Calculated minimum direct gap, ionisation energy and electron affinity of films that contain phosphorus

For each of 7 films that contain phosphorus, the table gives the minimum direct gap, ionisation energy and electron affinity as calculated with HSE03 in VASP 6.6.1. All calculations use structures previously relaxed with PBE.

| crystal | crystal structure | film | minimum direct gap (eV) | ionisation energy (eV) | electron affinity (eV) |
|---|---|---|---|---|---|
| B2SbP(11-20) | P3m1 | 3.5 Å | 1.37 | 5.5 | 4.217 |
| Al5As4P(11-20) | R3m | 4.0 Å | 2.66 | 6.1 | 3.567 |
| Al2AsP(11-20) | R3m | 4.0 Å | 2.73 | 6.2 | 3.571 |
| Na3P(0001) | P6_3/mmc | 8.8 Å | 0.87 | 2.9 | 2.037 |
| Al2In3As4P(010) | Cm | 8.4 Å | 1.78 | 5.5 | 3.727 |
| In2PN(11-20) | P3m1 | 5.8 Å | 1.26 | 5.6 | 4.485 |
| InP(10-10) | wurtzite | 3.6 Å | 2.26 | 5.6 | 3.354 |

The table shows a broad positive relation between ionisation energy and minimum direct gap: a higher ionisation energy usually accompanies a larger minimum direct gap. The trend does not hold for In2PN(11-20) relative to Al2In3As4P(010): ionisation energy 5.6 eV against 5.5 eV, minimum direct gap 1.26 eV against 1.78 eV. The crystal with the higher ionisation energy thus has the smaller minimum direct gap. Although B2SbP(11-20) and InP(10-10) nearly agree in ionisation energy, at 5.5 eV and 5.6 eV, their values of minimum direct gap are distinct: 1.37 eV and 2.26 eV. The 3 crystals that contain aluminium have a mean minimum direct gap of 2.39 eV, the remaining ones 1.44 eV.